## Computed density of states near the Fermi level, net spin moment per atom and Fermi velocity: crystals that contain silicon

We calculated the density of states near the Fermi level, net spin moment per atom and Fermi velocity for 6 crystals that contain silicon and collected the results in the table below. The method was LDA (VWN), and the program was FLEUR MaX-R8.1. Before these calculations, the crystal structures had been relaxed with PBE. The mean atomic mass in the table was not a result of the calculations. It followed directly from the chemical formula. Whether all of these crystals can be made was not something these calculations revealed. Some of them are found only on paper.

```
crystal           mean atomic mass (u)  DOS within 0.2 eV of the Fermi level (states/eV per atom)  net moment per atom (μB)  mean Fermi velocity (×10⁵ m/s)
NbCrSiC (P4/mmm)                  46.2                                                        0.7                      0.36                             3.2
CoRuSiGe (P4mm)                   65.2                                                        0.7                      0.08                             2.9
CoNiSiGe (P4mm)                   54.6                                                        0.6                      0.06                             3.5
FeCoSiGe (P4mm)                   53.9                                                        0.7                      0.00                             2.6
CrWSiN (Pmm2)                     69.5                                                        0.6                      0.00                             2.5
Mn3Si (Fm-3m)                     48.2                                                        1.7                      0.00                             1.7
```

Of all the crystals, CoNiSiGe had the highest Fermi velocity (3.5 ×10⁵ m/s), while Mn3Si had the lowest (1.7 ×10⁵ m/s). The Fermi velocity and the net spin moment per atom tended to move together. Crystals whose Fermi velocity was higher mostly had a net spin moment per atom that was larger.

The trend breaks for CoNiSiGe and NbCrSiC. Although the Fermi velocity of CoNiSiGe is higher (3.5 ×10⁵ m/s, compared with 3.2 ×10⁵ m/s for NbCrSiC), the net spin moment per atom of CoNiSiGe is smaller (0.06 μB, compared with 0.36 μB). It was also useful to average by group. For the 3 crystals that contain germanium, the mean Fermi velocity came to 3.0 ×10⁵ m/s, compared with 2.5 ×10⁵ m/s for the remaining crystals.